19 crystals that contain aluminium were calculated with r2SCAN in the unnamed code. The table gives their density, formation energy and mean nearest-neighbour distance. Mean atomic mass comes from the formula, not from the calculations. Calculations of this kind do not show whether all of these crystals can be made. Some of them exist only on paper.

| crystal | density (g/cm³) | formation energy (eV/atom) | mean nearest-neighbour distance (Å) | mean atomic mass (u) |
|---|---|---|---|---|
| AlGaAsP (Cm) | 3.897 | -0.59 | 2.39 | 51 |
| Sc4Al3Cu (Im-3m) | 3.567 | -0.43 | 2.90 | 41 |
| Al4As2PN (Cm) | 3.395 | -0.69 | 2.16 | 38 |
| GaAlSb2 (Pmn2_1) | 4.845 | -0.24 | 2.66 | 85 |
| Sc2Al2InN5 (C2/m) | 5.223 | -1.31 | 2.09 | 33 |
| AlGa3As3N (P3m1) | 4.967 | -0.28 | 2.26 | 59 |
| Al3NiRu (I4mm) | 6.126 | -0.66 | 2.51 | 48 |
| TiAl2Ni (P4/mmm) | 4.817 | -0.59 | 2.56 | 40 |
| AlNi4Ge3 (Im-3m) | 8.127 | -0.14 | 2.52 | 60 |
| Al5Rh (I4/mcm) | 4.005 | -0.47 | 2.56 | 40 |
| Al8Ag3Au4Pt (P1) | 9.367 | -0.34 | 2.59 | 95 |
| AlAuSeS (I2_12_12_1) | 6.199 | -0.65 | 2.35 | 84 |
| ZnAlInO4 (Imma) | 5.816 | -2.25 | 1.97 | 39 |
| CrAl10W (P312) | 4.745 | -0.13 | 2.70 | 42 |
| InAlN2 (C2/m) | 6.615 | -0.46 | 2.10 | 42 |
| BaSrNbAlO6 (I4/mmm) | 5.874 | -3.20 | 2.11 | 44 |
| Al4Si2GeSnO14 (Cm) | 4.063 | -2.75 | 1.72 | 26 |
| Al8NiCuMo2 (P4/mmm) | 4.239 | -0.27 | 2.55 | 44 |
| Al3NiIrRu (P4mm) | 9.336 | -0.85 | 2.53 | 72 |

The formation energy is highest for CrAl10W at -0.13 eV/atom and lowest for BaSrNbAlO6 at -3.20 eV/atom. The formation energy and the mean nearest-neighbour distance tend to increase together across the table. Compare InAlN2 with Al3NiIrRu: formation energy -0.46 eV/atom and -0.85 eV/atom, mean nearest-neighbour distance 2.10 Å and 2.53 Å. Here the higher formation energy comes with the smaller mean nearest-neighbour distance. The same holds for AlGa3As3N and TiAl2Ni. With -0.28 eV/atom, AlGa3As3N has a higher formation energy than TiAl2Ni at -0.59 eV/atom, but its mean nearest-neighbour distance of 2.26 Å is smaller than the value of 2.56 Å found for TiAl2Ni. The 3 crystals that contain oxygen have a mean formation energy of -2.73 eV/atom, the others one of -0.51 eV/atom.